Results for crystals that contain aluminium: bulk modulus, elastic constant C13, transverse speed of sound and elastic constant C33

In the table that follows, 15 crystals that contain aluminium are listed together with their bulk modulus, elastic constant C13, transverse speed of sound and elastic constant C33. These values were not measured but calculated, with PET-OMat-S in UPET 0.3.1.

```
crystal	bulk modulus (GPa)	C13 (GPa)	transverse speed of sound (km/s)	C33 (GPa)
LaAl2BiO6 (P4/mmm)	190.40	128	4.007	316
Ti4Al3CoCu8 (P4/mmm)	126.79	123	2.423	146
V2AlN (P6_3/mmc)	162.70	122	4.640	308
ScAlFe2O6 (R3)	188.57	117	4.513	285
Al3NiIrRu (P3m1)	192.89	114	3.129	354
Al2PN (R-3m)	146.84	110	3.961	291
AlNi2SbO6 (R3)	186.62	107	4.232	316
Al2CuRu (P4/mmm)	153.83	103	3.576	251
Al3CuRu2 (P4/mmm)	160.82	96	3.616	285
LaAlO3 (R-3c)	180.61	87	4.250	373
Al2In4P3N3 (P3m1)	85.93	64	2.533	168
ZrHf3Al4N8 (P-3m1)	233.65	63	4.363	693
ScAlP2 (P3m1)	67.11	56	2.519	105
Al2InBAs4 (P3m1)	67.23	40	2.755	156
Al3Ga2Sb3As2 (R3m)	52.11	26	2.652	109
```

The bulk modulus and the elastic constant C33 went largely together: a higher bulk modulus usually came with a higher elastic constant C33. One exception was LaAl2BiO6: its bulk modulus was higher than that of LaAlO3 (190.40 GPa against 180.61 GPa), yet its elastic constant C33, 316 GPa, was lower than the 373 GPa of LaAlO3.